For 17 films that contain magnesium I have computed the surface energy and mean nearest-neighbour distance with PET-OMat-S, using UPET. The results are collected in the table below.

| crystal | crystal structure | film | surface energy (J/m²) | mean nearest-neighbour distance (Å) |
|---|---|---|---|---|
| MgGeN2(11-20) | P3m1 | 9.6 Å | 1.06 | 1.870 |
| MgCoO2(100) | Pmn2_1 | 4.9 Å | 1.15 | 1.912 |
| MgZrO3(11-20) | R3c | 5.3 Å | 0.99 | 1.987 |
| MgS(10-10) | P6_3mc | 7.0 Å | 0.57 | 2.399 |
| Mg2PtSi(10-10) | P6_3/mmc | 3.7 Å | 1.17 | 2.426 |
| MgHg2S3(11-20) | P3m1 | 4.1 Å | 0.22 | 2.442 |
| Mg4Se3S(11-20) | R3m | 8.2 Å | 0.45 | 2.488 |
| Mg2SnS3(10-10) | P-3m1 | 16.4 Å | 0.63 | 2.549 |
| MgZnTe2(110) | I-42d | 15.5 Å | 0.27 | 2.688 |
| Mg2PtSn(11-20) | P6_3/mmc | 11.5 Å | 0.75 | 2.705 |
| Mg4SiGe(11-20) | R-3m | 9.0 Å | 0.74 | 2.711 |
| MgZn(100) | Pmmn | 9.3 Å | 0.61 | 2.725 |
| MgZrInRu(110) | P4mm | 9.3 Å | 1.27 | 2.756 |
| Mg2Zn(10-10) | P-62m | 18.5 Å | 0.61 | 2.867 |
| MgCd(110) | Pmma | 6.9 Å | 0.62 | 3.017 |
| LuYMgAl(110) | F-43m | 5.1 Å | 1.04 | 3.047 |
| MgPb(001) | C2/m | 5.4 Å | 0.34 | 3.182 |

I can see no clear relation between mean nearest-neighbour distance and surface energy in this table. Similar mean nearest-neighbour distances do not imply similar surface energies, as MgZn(100) and MgZrInRu(110) show: 2.725 Å and 2.756 Å in mean nearest-neighbour distance, but 0.61 J/m² and 1.27 J/m² in surface energy. No crystal in the table exceeds MgPb(001) in mean nearest-neighbour distance (3.182 Å), and none falls below MgGeN2(11-20) (1.870 Å).